The following table contains calculated maximum atomic spin moment and density of states near the Fermi level for 8 films that contain iron. The calculations were done with PBEsol in VASP. I took the geometries from a prior relaxation with PBE.

```
crystal        crystal structure                    film  max. spin moment of an atom (μB)  DOS within 0.2 eV of the Fermi level (states/eV per atom)
Fe3Ni2(0001)                R-3m                  12.3 Å                               3.0                                                        1.4
LiFeAs(100)               P4/nmm                   7.6 Å                               2.1                                                        0.7
Fe3CoPt(0001)                  –  8 Å, Pt at the surface                               2.8                                                        0.9
Fe2CoNi(001)                Cmcm                   4.1 Å                               2.9                                                        0.9
Fe3Si(110)                 Fm-3m                   4.0 Å                               2.7                                                        1.1
Fe3CoPd(0001)                  –  8 Å, Pd at the surface                               2.9                                                        1.0
Fe3Co2(0001)                   –  8 Å, Co at the surface                               2.6                                                        0.9
Fe3Co(010)                  Cmmm                   8.1 Å                               2.7                                                        0.9
```

Looking at the densities of states near the Fermi level and maximum atomic spin moments together, a higher density of states near the Fermi level is mostly accompanied by a larger maximum atomic spin moment. The tendency does not hold for Fe3Si(110) and Fe2CoNi(001). The density of states near the Fermi level of Fe3Si(110) is higher (1.1 states/eV per atom, against 0.9 states/eV per atom for Fe2CoNi(001)). Its maximum atomic spin moment is smaller (2.7 μB, against 2.9 μB). In this set, the maximum atomic spin moment is largest for Fe3Ni2(0001) and smallest for LiFeAs(100).